In this exercise we work with 11 crystals that contain zinc, whose shear modulus and Debye temperature were computed at the Stillinger-Weber level in LAMMPS 22 Jul 2025.

```
crystal       structure  shear modulus (GPa)  elastic Debye temperature (K)
CdZnS2            P-4m2                   33                          321.5
Zn6TeSe3S2           C2                   33                          303.2
Zn2CdHgS4           R3m                   32                          292.1
ZnS                 R3m                   22                          289.2
Zn4Te2SeS            C2                   33                          286.3
ZnCd3Se3S          Amm2                   33                          278.5
ZnSe                R3m                   27                          266.4
ZnSe             P6_3mc                   27                          266.3
ZnHgS2           P6_3mc                   28                          254.6
ZnTe        zinc blende                   20                          205.8
ZnCd2HgTe4           Cm                   19                          178.3
```

If the rows are compared pairwise, the one with the higher shear modulus usually also has the higher Debye temperature. ZnHgS2 runs against this trend. Its shear modulus is higher than that of ZnS (28 GPa against 22 GPa), yet its Debye temperature is lower (254.6 K against 289.2 K). Among the crystals, 7 contain sulfur. Their mean shear modulus is 31 GPa, while that of the others is 23 GPa. Calculations of this kind do not show whether all of these crystals can be made, and some of them exist only on paper.